# Maximum gap near the Fermi level and distance to the site's neighbours of point defects in crystals that contain zirconium

The maximum gap near the Fermi level and distance to the site's neighbours of 16 point defects in crystals that contain zirconium were calculated with r2SCAN+rVV10 in the unnamed plane-wave code, and the results are collected in the following table.

| crystal | crystal structure | defect | max. gap near the Fermi level (eV) | mean distance to neighbours (Å) |
|---|---|---|---|---|
| ZrPI | – | 6.25% Te, sheet | 1.791 | 2.965 |
| Ba4Zr3O10 | I4/mmm | Br-doped, cell of 34 atoms | 3.698 | 2.840 |
| ZrPtSn | half-Heusler | Pb-doped, cell of 48 atoms | 1.113 | 2.804 |
| Zr2AuIrSn2 | R3m | Ru-doped, cell of 24 atoms | 1.312 | 2.713 |
| Zr3Ni3Sb4 | I-43d | Co-doped, cell of 40 atoms | 0.517 | 2.623 |
| ZrS2 | CdI2 type | Ag-doped, cell of 27 atoms | 0.784 | 2.566 |
| ZrO2 | I4_1/amd | Cl-doped, cell of 30 atoms | 4.310 | 2.538 |
| BaZr2SnO6 | Pmm2 | Bi-doped, cell of 40 atoms | 2.083 | 2.473 |
| Ba2ZrO4 | I4/mmm | S-doped, cell of 35 atoms | 3.287 | 2.460 |
| ZrSiO4 | I4_1/amd | Lu-doped, cell of 48 atoms | 5.204 | 2.274 |
| ScZrAgS4 | Imma | O-doped, cell of 28 atoms | 0.826 | 2.236 |
| ScZrAgSe4 | Imma | N-doped, cell of 56 atoms | 0.530 | 2.130 |
| ZrTiO4 | P2/c | Hf-doped, cell of 36 atoms | 3.269 | 2.067 |
| BaZrO3 | I4/mcm | V-doped, cell of 40 atoms | 1.356 | 1.987 |
| ZrP2S6 | P4_2/m | C-doped, cell of 36 atoms | 1.755 | 1.826 |
| ZrHf3O8 | P-4m2 | 16.7% Si | 4.873 | 1.668 |

The distance to the site's neighbours is largest for ZrPI with 6.25% Te, at 2.965 Å, and smallest for ZrHf3O8 with 16.7% Si, at 1.668 Å. No clear connection between the maximum gap near the Fermi level and the distance to the site's neighbours can be read from these values. Among the crystals, 3 contain tin. Their mean distance to the site's neighbours is 2.663 Å, against 2.322 Å for the others.